Screening of crystals of space group Imm2 by density, formation energy and mean nearest-neighbour distance

Using MACE 0.3.16 with MACE-MPA-0, we computed the density, formation energy and mean nearest-neighbour distance for a set of 18 crystals of space group Imm2, listed in the table that follows. The column with the mean atomic mass needs no calculation, since it follows from the chemical formula.

```
crystal	density (g/cm³)	formation energy (eV/atom)	mean atomic mass (u)	mean nearest-neighbour distance (Å)
B3SbAsP	4.95	0.069	43	2.0722
Co3Ir	12.80	0.021	92	2.5360
In4BAsP4	4.67	-0.027	67	2.4593
In5Sb2As3	5.38	-0.181	104	2.7164
Zn2CrTe3	5.11	-0.271	94	2.6924
GaIn2P3	4.39	-0.285	65	2.4627
Ga5As3P2	4.70	-0.387	64	2.4119
Zn2PbTe2Se	5.64	-0.425	112	2.6901
Al2In3N5	5.74	-0.513	47	1.9841
Na2Bi2Te3Se	6.06	-0.555	116	3.0668
Mg2Zn3Te5	4.62	-0.647	88	2.7140
Zn7SeS6	4.18	-0.799	52	2.3661
TaVN2	10.83	-0.970	65	2.1342
ZnCdSn2O4	5.15	-1.237	60	2.1041
Sr6SiGeO2	4.26	-1.430	66	2.6698
Mg2ZnHgO4	6.62	-1.750	47	2.0754
Mg2Cd3O5	5.18	-1.766	47	2.0637
TiGe3O8	4.78	-1.962	33	1.8188
```

- The density spans from 4.18 g/cm³ for Zn7SeS6 up to 12.80 g/cm³ for Co3Ir.
- In this table, the density and the mean atomic mass show no clear relation to each other.
- The density hardly separates Zn2CrTe3 from Mg2Cd3O5 (5.11 g/cm³ against 5.18 g/cm³), while the mean atomic mass does, at 94 u and 47 u.

Keep in mind that these calculations say nothing about whether every crystal here can be made. Some are known only on paper.